**Results for crystals that contain indium: minimum direct gaps**

The table lists minimum direct gaps for 16 crystals that contain indium, calculated with TPSS in VASP 6.6.1. All structures were first relaxed with PBEsol and then used as input. Mean atomic mass is given for reference and is fixed by the formula of each crystal. These calculations do not show whether all of these crystals can be made. Some of them exist only on paper.

| crystal | structure | mean atomic mass (u) | minimum direct gap (eV) |
|---|---|---|---|
| AlGa2InAs4 | I-42m | 72.6 | 0.69 |
| InAlSb2 | Pmc2_1 | 96.3 | 0.70 |
| GaIn2AsP2 | Imm2 | 72.7 | 0.71 |
| VInO4 | Cmmm | 38.3 | 0.73 |
| In2CdSe4 | I-42m | 94.0 | 0.89 |
| Ga2InP3 | P3m1 | 57.9 | 0.90 |
| In2S3 | R-3c | 65.2 | 1.03 |
| AlInAsP | Pmn2_1 | 61.9 | 1.07 |
| Al2InAs2P | P3m1 | 58.3 | 1.11 |
| In2CdO4 | spinel | 58.0 | 1.20 |
| AlGaIn2S6 | R3 | 51.9 | 1.44 |
| VInO4 | P2/c | 38.3 | 1.73 |
| YInN2 | R-3m | 57.9 | 1.95 |
| InHO2 | Pmn2_1 | 37.0 | 2.17 |
| ScInO3 | P6_3/mmc | 41.6 | 2.49 |
| NbInO4 | P2/c | 45.3 | 3.47 |

NbInO4 has the largest minimum direct gap, at 3.47 eV. AlGa2InAs4 has the smallest, at 0.69 eV. Minimum direct gap and mean atomic mass tend to move in opposite directions here. Crystals with a larger minimum direct gap mostly show a lower mean atomic mass.

The tendency does not hold for In2CdO4 compared with VInO4 (Cmmm). With minimum direct gap values of 1.20 eV and 0.73 eV, their mean atomic masses are 58.0 u and 38.3 u, so the mean atomic mass of In2CdO4 is higher. Mean minimum direct gap: 1.97 eV for the 6 crystals that contain oxygen, 1.05 eV for the remaining ones.